# Crystals of space group I2_12_12_1 compared by lattice parameter b and mean nearest-neighbour distance

For this exercise we calculated the lattice parameter b and mean nearest-neighbour distance of 14 crystals of space group I2_12_12_1 with PBE, using VASP 6.6.1, and collected the results in the table.

```
crystal	b (Å)	mean nearest-neighbour distance (Å)
InAgTeSe	6.427	2.711
GaInSbAs	6.207	2.616
InAgSeS	6.105	2.561
AlGaSbAs	5.990	2.546
Zn3Sn2PbAs5P	5.968	2.507
ZnPbAsP	5.919	2.494
AlInAsP	5.842	2.467
ZrSeS	6.319	2.461
GaAgSeS	5.993	2.420
GaAuSeS	5.865	2.411
InCuSeS	5.720	2.411
InAgSeO	6.139	2.325
ZnSnSeC	5.334	2.237
GaCuAsF	6.719	2.150
```

No crystal in the table exceeds InAgTeSe in mean nearest-neighbour distance (2.711 Å), and none falls below GaCuAsF (2.150 Å). For these crystals, the mean nearest-neighbour distance and the lattice parameter b appear to vary independently of each other. These results do not establish that each crystal can be made. Some of the structures here exist only on paper.